# Crystals that contain silver: effective electron mass and effective hole mass

The following 11 crystals that contain silver are listed with their effective electron mass and effective hole mass, as calculated with PBEsol in the program SIESTA 5.4.2. Mean atomic masses are given for reference. They follow from the chemical formulas and are not results of the calculations.

<table>
<tr><th>crystal</th><th>structure</th><th>electron mass (mₑ)</th><th>mean atomic mass (u)</th><th>hole mass (mₑ)</th></tr>
<tr><td>GaAgHg2S4</td><td>Pmn2_1</td><td>0.1</td><td>88.38</td><td>0.166</td></tr>
<tr><td>CdAg2SiSe4</td><td>I-4</td><td>0.1</td><td>84.01</td><td>0.823</td></tr>
<tr><td>CuAgBrCl</td><td>P3m1</td><td>0.2</td><td>71.69</td><td>0.720</td></tr>
<tr><td>KAg3Br4</td><td>Pm-3m</td><td>0.2</td><td>85.29</td><td>0.638</td></tr>
<tr><td>SrAgTeF</td><td>P4/nmm</td><td>0.2</td><td>85.52</td><td>0.425</td></tr>
<tr><td>ZnAg6Cl8</td><td>Fm-3m</td><td>0.3</td><td>66.41</td><td>0.669</td></tr>
<tr><td>CdAgPO4</td><td>Cmcm</td><td>0.3</td><td>45.04</td><td>1.469</td></tr>
<tr><td>CaAgPO4</td><td>Cmcm</td><td>0.4</td><td>34.70</td><td>1.484</td></tr>
<tr><td>ScTa2AgO7</td><td>P4/mmm</td><td>0.5</td><td>56.97</td><td>1.150</td></tr>
<tr><td>ScAgS2</td><td>P3m1</td><td>0.8</td><td>54.24</td><td>0.429</td></tr>
<tr><td>VAg3O4</td><td>C2/c</td><td>1.3</td><td>54.82</td><td>1.130</td></tr>
</table>

Of the crystals in the table, CaAgPO4 has the largest effective hole mass at 1.484 mₑ, and GaAgHg2S4 has the smallest, at 0.166 mₑ. Crystals with a higher mean atomic mass tend to have a smaller effective hole mass.

One counterexample is CdAg2SiSe4, whose mean atomic mass of 84.01 u is higher than that of ScAgS2 (54.24 u), although its effective hole mass, 0.823 mₑ, is larger than the 0.429 mₑ of ScAgS2. On average, the effective hole mass is 1.308 mₑ for the 4 crystals that contain oxygen and 0.553 mₑ for the rest. ScAgS2 and VAg3O4 have nearly the same mean atomic mass (54.24 u and 54.82 u) but clearly different values of the effective hole mass: 0.429 mₑ and 1.130 mₑ.